The table below lists the formation energy, density of states near the Fermi level and volume per atom of 13 crystals of three elements, which we calculate with LDA in SIESTA.

```
crystal,formation energy (eV/atom),DOS within 0.2 eV of the Fermi level (states/eV per atom),volume per atom (Å³)
TaNbN2 (C2/m),-1.5881,0.4,10.4
Hf3TiN4 (R-3m),-2.4042,0.3,10.7
Ta2Nb3C5 (R-3m),-0.7006,0.4,10.8
Al2CuRu (Cmme),-0.5051,0.5,12.8
AlBP2 (C2/m),-0.0599,0.2,14.3
LiGaGe (P6_3mc),-0.3283,0.1,16.5
SrFe2As2 (I4/mmm),-0.6223,0.6,17.0
NbReS4 (P-6m2),-0.9641,0.7,17.2
ScInAg2 (Heusler),-0.3966,0.4,18.0
GePb4C3 (R3m),1.3221,0.2,21.4
GaAlSb2 (R-3m),0.0150,0.5,23.1
NbCrTe4 (P2/m),-0.2170,0.5,24.8
ReMoTe4 (Cm),0.0240,0.4,24.8
```

The table shows a tendency for volume per atom and formation energy to rise together. One departure is seen for NbReS4, whose volume per atom of 17.2 Å³ is larger than the 12.8 Å³ of Al2CuRu, while its formation energy of -0.9641 eV/atom is lower than the -0.5051 eV/atom of Al2CuRu. Hf3TiN4 and Ta2Nb3C5 have nearly the same volume per atom (10.7 Å³ and 10.8 Å³), but clearly different formation energies (-2.4042 eV/atom and -0.7006 eV/atom).